Point defects in crystals that contain oxygen: change in volume per atom, distance to the site's neighbours and gap between filled and empty levels

The table lists the change in volume per atom, distance to the site's neighbours and gap between filled and empty levels of 7 point defects in crystals that contain oxygen, all calculated with r2SCAN in the unnamed plane-wave code.

```json
[
  {"crystal": "Sr2TiO4", "crystal structure": "I4/mmm", "defect": "Se-doped, cell of 35 atoms", "change in volume (%)": 6.47, "mean distance to neighbours (Å)": 2.40, "gap between filled and empty levels (eV)": 1.9},
  {"crystal": "AlAgO2", "crystal structure": "P6_3/mmc", "defect": "Co-doped, cell of 32 atoms", "change in volume (%)": -0.19, "mean distance to neighbours (Å)": 1.93, "gap between filled and empty levels (eV)": 1.7},
  {"crystal": "LuVO4", "crystal structure": "I4_1/a", "defect": "6.25% Se", "change in volume (%)": 6.61, "mean distance to neighbours (Å)": 2.25, "gap between filled and empty levels (eV)": 1.3},
  {"crystal": "ZnO", "crystal structure": "zinc blende", "defect": "12.5% Pb", "change in volume (%)": 8.24, "mean distance to neighbours (Å)": 2.25, "gap between filled and empty levels (eV)": 1.0},
  {"crystal": "SiO2", "crystal structure": "P4_12_12", "defect": "6.25% Fe", "change in volume (%)": 0.49, "mean distance to neighbours (Å)": 1.77, "gap between filled and empty levels (eV)": 0.9},
  {"crystal": "TiO2", "crystal structure": "Pnma", "defect": "25% Sb", "change in volume (%)": 5.51, "mean distance to neighbours (Å)": 2.01, "gap between filled and empty levels (eV)": 0.0},
  {"crystal": "GaBO3", "crystal structure": "R-3c", "defect": "Cd-doped, cell of 40 atoms", "change in volume (%)": 4.75, "mean distance to neighbours (Å)": 2.02, "gap between filled and empty levels (eV)": 0.0}
]
```

On the whole, the change in volume per atom grows with the distance to the site's neighbours: where the distance to the site's neighbours is larger, the change in volume per atom is mostly larger too. Se-doped Sr2TiO4 and ZnO with 12.5% Pb run against this trend: Se-doped Sr2TiO4 has the larger distance to the site's neighbours (2.40 Å against 2.25 Å), yet its change in volume per atom is smaller, 6.47 % against 8.24 %. Co-doped AlAgO2 has the smallest change in volume per atom of the set and ZnO with 12.5% Pb the largest, with −0.19 % and 8.24 %.